For 7 crystals of space group P4/mbm that contain boron, the density, lattice parameter c and mean nearest-neighbour distance were calculated in UPET 0.3.1 with PET-OMat-S. The results are tabulated here. The column of mean atomic mass comes from the chemical formula alone.

| crystal | density (g/cm³) | c (Å) | mean atomic mass (u) | mean nearest-neighbour distance (Å) |
|---|---|---|---|---|
| Ti2CrB2 | 5.2 | 3.15 | 33.87 | 2.13 |
| V3B2 | 5.9 | 3.01 | 34.89 | 2.09 |
| Zr2CrB2 | 6.5 | 3.42 | 51.21 | 2.24 |
| Nb3B2 | 7.7 | 3.31 | 60.07 | 2.24 |
| Ta2CrB2 | 12.7 | 3.24 | 87.10 | 2.18 |
| Hf3B2 | 12.7 | 3.52 | 111.42 | 2.28 |
| Ta3B2 | 14.7 | 3.30 | 112.89 | 2.25 |

Hf3B2 has the largest lattice parameter c in the table (3.52 Å), and V3B2 has the smallest lattice parameter c (3.01 Å). A larger lattice parameter c mostly goes with a larger mean nearest-neighbour distance in this table. Zr2CrB2 has a larger lattice parameter c than Ta3B2 (3.42 Å against 3.30 Å). Its mean nearest-neighbour distance is nevertheless smaller: 2.24 Å against 2.25 Å. Along V3B2 3.01 Å, Nb3B2 3.31 Å, Ta3B2 3.30 Å, one element moves down its group, and the lattice parameter c goes up at some steps and down at others.